### Crystals of space group Fm-3m that contain fluorine: net spin moment per atom and lattice parameter a

This table gathers the net spin moment per atom and lattice parameter a of 8 crystals of space group Fm-3m that contain fluorine, all computed at the r2SCAN level with the unnamed code.

| crystal | net moment per atom (μB) | a (Å) |
|---|---|---|
| CeTl3F6 | 0.09 | 9.7208 |
| Cs3CeF6 | 0.10 | 10.1699 |
| ZrNiF6 | 0.25 | 7.9971 |
| Cs2TlMoF6 | 0.30 | 9.4022 |
| K3MoF6 | 0.30 | 8.9994 |
| HfCoF6 | 0.38 | 8.0276 |
| CaMnF6 | 0.38 | 8.0923 |
| TiCoF6 | 0.38 | 7.7322 |

Crystals with a larger net spin moment per atom tend, on the whole, to have a smaller lattice parameter a. One departure from the rule concerns CaMnF6 and ZrNiF6. Although CaMnF6 has the larger net spin moment per atom (0.38 μB, compared with 0.25 μB), its lattice parameter a of 8.0923 Å is larger than the 7.9971 Å of ZrNiF6.